Computed values of the longitudinal speed of sound and bulk modulus are given for 10 crystals of three elements. We used PET-OMat-S within UPET.

```
crystal,structure,longitudinal speed of sound (km/s),bulk modulus (GPa)
Mn2Fe2Co,C2/m,5.82,177
Mo3AsP2,P-62c,6.95,202
ZrHf5N6,P-3m1,5.84,250
SnPb3Te4,Cmmm,2.89,37
MnCdSe2,R3m,3.59,46
CoMoSi,half-Heusler,6.10,177
TaNbP2,Pc,6.32,197
Ti2AlCo,P4/mmm,5.90,125
TaNbC2,C2,6.46,253
Al7Cu2Ru5,P4/mmm,6.32,167
```

We observe a positive trend between the bulk modulus and the longitudinal speed of sound. Exceptions may occur. ZrHf5N6 and Al7Cu2Ru5 run against this trend. ZrHf5N6 has the higher bulk modulus (250 GPa against 167 GPa). Yet its longitudinal speed of sound is lower (5.84 km/s against 6.32 km/s). The trend likewise fails for Mn2Fe2Co and Ti2AlCo. With 177 GPa against 125 GPa, Mn2Fe2Co has the higher bulk modulus. The longitudinal speed of sound of Mn2Fe2Co (5.82 km/s) is still lower than that of Ti2AlCo (5.90 km/s). At 6.95 km/s, Mo3AsP2 shows the highest longitudinal speed of sound of the set. SnPb3Te4 shows the lowest, with 2.89 km/s.